The table lists the net spin moment per atom and band gap of 8 crystals with the cubic perovskite structure that contain fluorine, calculated with WC in FLEUR MaX-R8.1. Structural relaxation preceded these calculations and used PBEsol.

```
crystal  net moment per atom (μB)  band gap (eV)
LiMnF3                      0.000           0.87
KCoF3                       0.600           0.00
RbMnF3                      0.000           2.64
KFeF3                       0.800           0.00
NaMnF3                      0.000           1.10
KNiF3                       0.400           0.53
NiHgF3                      0.414           0.00
CsMnF3                      0.000           2.99
```

For the 4 crystals that contain manganese, the mean net spin moment per atom comes to 0.000 μB. For the others it comes to 0.553 μB. In most cases, a crystal with a larger band gap has a smaller net spin moment per atom.

Calculations with WC usually give band gaps smaller than the measured ones.